**Calculated electron affinity, minimum direct gap and mean nearest-neighbour distance of films that contain nitrogen**

The following electron affinity, minimum direct gap and mean nearest-neighbour distance of 9 films that contain nitrogen come from calculations I ran in SIESTA with PW91.

```
crystal              crystal structure                    film  electron affinity (eV)  minimum direct gap (eV)  mean nearest-neighbour distance (Å)
Sc2Ga5In3N10(11-20)                  –  8 Å, Sc at the surface                     2.8                    1.379                                 1.98
Li2SnN2(10-11)                   P-3m1                   7.6 Å                     2.7                    1.240                                 2.15
Al2Ga5In3N10(11-20)                  –  8 Å, Al at the surface                     4.6                    1.053                                 1.93
Al2PN(11-20)                       R3m                   3.4 Å                     3.0                    2.775                                 1.95
GaN(001)                             –  8 Å, Ga at the surface                     4.4                    1.850                                 2.11
LaVN2F2(110)                      Imma                  10.7 Å                     3.9                    1.412                                 1.89
LaCuNCl(11-20)                     R3m                   8.0 Å                     1.5                    2.043                                 2.02
In2PN(11-20)                      P3m1                   9.7 Å                     4.7                    0.441                                 2.27
Li2HfN2(10-11)                   P-3m1                   7.5 Å                     2.1                    1.153                                 1.96
```

At the top end of mean nearest-neighbour distance is In2PN(11-20) with 2.27 Å. At the bottom end is LaVN2F2(110) with 1.89 Å. Sorting by minimum direct gap does not bring the mean nearest-neighbour distance into any clear order.